The surface energy and density of states near the Fermi level below were calculated for 9 films with (111) faces with PBEsol, using FLEUR.

| crystal | crystal structure | film | surface energy (J/m²) | DOS within 0.2 eV of the Fermi level (states/eV per atom) |
|---|---|---|---|---|
| FeNi3(111) | Cu3Au type | 8.1 Å | 2.4 | 0.827 |
| Cu(111) | fcc | 10.3 Å | 1.7 | 0.317 |
| SrBi3(111) | Cu3Au type | 5.8 Å | 0.5 | 0.638 |
| Ta(111) | bcc | 13.3 Å | 3.0 | 1.288 |
| AlPt3(111) | Cu3Au type | 8.9 Å | 2.0 | 0.883 |
| ScIn3(111) | Cu3Au type | 12.9 Å | 0.7 | 0.547 |
| Fe(111) | bcc | 4.8 Å | 3.3 | 1.433 |
| Al(111) | fcc | 11.6 Å | 1.0 | 0.428 |
| Te(111) | Pm-3m | 3.6 Å | 0.6 | 0.798 |

At 1.433 states/eV per atom, the density of states near the Fermi level of Fe(111) is the highest in the table. At 0.317 states/eV per atom, that of Cu(111) is the lowest. A higher surface energy tends to go with a higher density of states near the Fermi level. Compare Cu(111) and SrBi3(111): the surface energy of Cu(111) is higher (1.7 J/m² against 0.5 J/m²), but its density of states near the Fermi level is lower (0.317 states/eV per atom against 0.638 states/eV per atom).